Below are maximum atomic spin moment, gap between filled and empty levels and substitution energy of 10 carbon-doped crystals. All values come from PBE calculations in Quantum ESPRESSO.

| crystal | crystal structure | defect | max. spin moment of an atom (μB) | gap between filled and empty levels (eV) | substitution energy (eV) |
|---|---|---|---|---|---|
| Ge2SiN4 | I-42d | C-doped, cell of 28 atoms | 0.39 | 1.0 | 2.4 |
| Hf3Si3N8 | R3 | C-doped, cell of 28 atoms | 0.32 | 0.5 | 3.1 |
| Sr2BrN | R-3m | C-doped, cell of 28 atoms | 0.58 | 0.4 | 3.5 |
| Mg2SiSnN4 | I-4 | C-doped, cell of 32 atoms | 0.37 | 0.5 | 3.6 |
| ScAl2InN4 | Pm | C-doped, cell of 32 atoms | 0.32 | 0.2 | 3.7 |
| GaAlN2 | Cm | C-doped, cell of 36 atoms | 0.28 | 0.0 | 4.1 |
| YAl3N4 | P3m1 | C-doped, cell of 32 atoms | 0.35 | 0.2 | 4.2 |
| ScAl2N3 | P-3m1 | C-doped, cell of 36 atoms | 0.30 | 0.0 | 4.5 |
| Al5GaN6 | Cm | C-doped, cell of 36 atoms | 0.34 | 0.2 | 4.6 |
| AlN | wurtzite | C-doped, cell of 36 atoms | 0.33 | 0.3 | 4.7 |

Of the crystals listed, C-doped Sr2BrN has the largest maximum atomic spin moment (0.58 μB) and C-doped GaAlN2 the smallest maximum atomic spin moment (0.28 μB). A larger maximum atomic spin moment generally goes with a larger gap between filled and empty levels in this set. One exception is C-doped YAl3N4 compared with C-doped Hf3Si3N8: its maximum atomic spin moment is larger (0.35 μB against 0.32 μB), but its gap between filled and empty levels is smaller (0.2 eV against 0.5 eV). The 6 crystals that contain aluminium have a mean maximum atomic spin moment of 0.32 μB, the others one of 0.41 μB. The defects are neutral, and their energies are for atoms exchanged with the pure elements.